Table lists 12 crystals of four elements with minimum direct gap and effective hole mass, calculated with PBE+rVV10L in VASP. Geometry from a prior relaxation with PBEsol. The mean atomic mass needs no calculation and is given from the formula.

| crystal | minimum direct gap (eV) | mean atomic mass (u) | hole mass (mₑ) |
|---|---|---|---|
| Y2TaNbO8 (C2) | 3.891 | 48 | 1.797 |
| Li2ZrWO6 (R3) | 3.341 | 38 | 2.224 |
| Li2ZrMoO6 (R3) | 2.771 | 30 | 2.030 |
| ScGa2InO6 (P-3m1) | 2.353 | 40 | 2.286 |
| HfCd2GeO6 (R3) | 2.158 | 57 | 2.240 |
| TaNbCu6Se8 (P-42m) | 1.655 | 80 | 0.592 |
| LaNbPb2O6 (Fm-3m) | 1.619 | 74 | 0.548 |
| Cd2WGeO6 (R3) | 1.559 | 58 | 1.415 |
| MgInS2I (P2/m) | 1.382 | 66 | 0.489 |
| Zn2GaCuS4 (I-42m) | 1.345 | 49 | 0.426 |
| Ti2SnPbO6 (P4/mmm) | 1.012 | 52 | 0.345 |
| Sr3ScNbO7 (I4mm) | 0.560 | 43 | 1.570 |

Range of effective hole mass: from 0.345 mₑ for Ti2SnPbO6 to 2.286 mₑ for ScGa2InO6. In most rows a larger minimum direct gap goes with a larger effective hole mass. Exception: Y2TaNbO8 has the larger minimum direct gap (3.891 eV vs 2.353 eV for ScGa2InO6), but its effective hole mass is smaller (1.797 mₑ vs 2.286 mₑ). Crystals that contain oxygen: 9, mean effective hole mass 1.606 mₑ. All others: mean 0.502 mₑ.